Listed here are gap between filled and empty levels and maximum shift of a host atom for 14 point defects in crystals that contain carbon. The values were obtained from calculations with PBE in GPAW.

```
crystal,crystal structure,defect,gap between filled and empty levels (eV),max. shift of a host atom (Å)
Si4Ge3C,Pm,"C vacancy (site 2 of 2), cell of 31 atoms",0.00,0.39
Si4GeC5,R3m,"Si-on-C antisite (site 3 of 5), cell of 40 atoms",0.12,0.32
SiSnC2,P3m1,"C interstitial, cell of 37 atoms",0.24,0.72
Al4C3,C2/m,"C vacancy (6-fold site), +1.2% biaxial strain in the (11-20) plane, cell of 27 atoms",0.00,0.05
Si5Ge3C2,C2,"Si vacancy (site 2 of 3), cell of 29 atoms",0.00,0.36
Si4SnC5,P3m1,"Sn interstitial, cell of 31 atoms",0.43,2.00
SiC,P6_3mc,"C-on-Si antisite (site 2 of 2), cell of 32 atoms",1.47,0.21
GeC,P6_3mc,"C-on-Ge antisite (site 1 of 3), cell of 36 atoms",1.87,0.32
Si5SnC6,Cm,"C vacancy (site 5 of 6), cell of 23 atoms",0.00,0.16
Si6GeC5,P31m,"Si-on-C antisite (site 2 of 2), cell of 36 atoms",1.29,0.32
Ge5C3,P-43m,"C vacancy, cell of 31 atoms",0.02,0.40
In2TeC,R3m,"In-on-Te antisite, −1% biaxial strain in the (0001) plane, cell of 28 atoms",0.00,0.28
SiGe2C3,Cm,"Si-on-C antisite (site 3 of 3), cell of 36 atoms",0.03,0.29
SiC4,R3m,"C vacancy (site 4 of 8), cell of 39 atoms",0.10,0.27
```

The gap between filled and empty levels and the maximum shift of a host atom do not appear to be related in any clear way here. Averaged over the 3 crystals that contain tin, the maximum shift of a host atom is 0.96 Å. The remaining crystals average 0.29 Å.